Results for crystals that contain carbon: Debye temperature, volume per atom and Poisson's ratio

Calculations with PET-OMat-S in UPET 0.3.1 provided the Debye temperature, volume per atom and Poisson's ratio of 11 crystals that contain carbon, which are listed in the table below.

| crystal | structure | elastic Debye temperature (K) | volume per atom (Å³) | Poisson's ratio |
|---|---|---|---|---|
| Si12Sn3C | P3m1 | 429 | 21.1 | 0.262 |
| TiAlMoC | P-3m1 | 622 | 13.7 | 0.209 |
| Nb4Cr2C3 | P-3m1 | 476 | 12.9 | 0.322 |
| NbSiC2 | R3m | 580 | 12.5 | 0.313 |
| TaSiC2 | R3m | 484 | 12.4 | 0.301 |
| Ta5CrC3N3 | Imm2 | 515 | 11.5 | 0.275 |
| TaWCN | P-6 | 476 | 11.5 | 0.294 |
| Ta3NbC4 | P4/mmm | 550 | 11.3 | 0.262 |
| TiTaNb2C4 | P2/m | 659 | 11.1 | 0.249 |
| Ni5PdC2 | C2 | 402 | 10.4 | 0.359 |
| Ti2VCN2 | P3m1 | 836 | 9.5 | 0.254 |

With 0.359, the Poisson's ratio of Ni5PdC2 is the highest in the table. That of TiAlMoC, 0.209, is the lowest. The Debye temperature and the Poisson's ratio tend to move in opposite directions: where the Debye temperature is higher, the Poisson's ratio is mostly lower. The comparison of NbSiC2 with Si12Sn3C departs from the trend: the Debye temperature is 580 K for NbSiC2 and 429 K for Si12Sn3C, but the Poisson's ratio is 0.313 and 0.262, so NbSiC2 has the higher value. The mean Poisson's ratio is 0.237 among the 3 crystals that contain titanium and 0.298 among the others.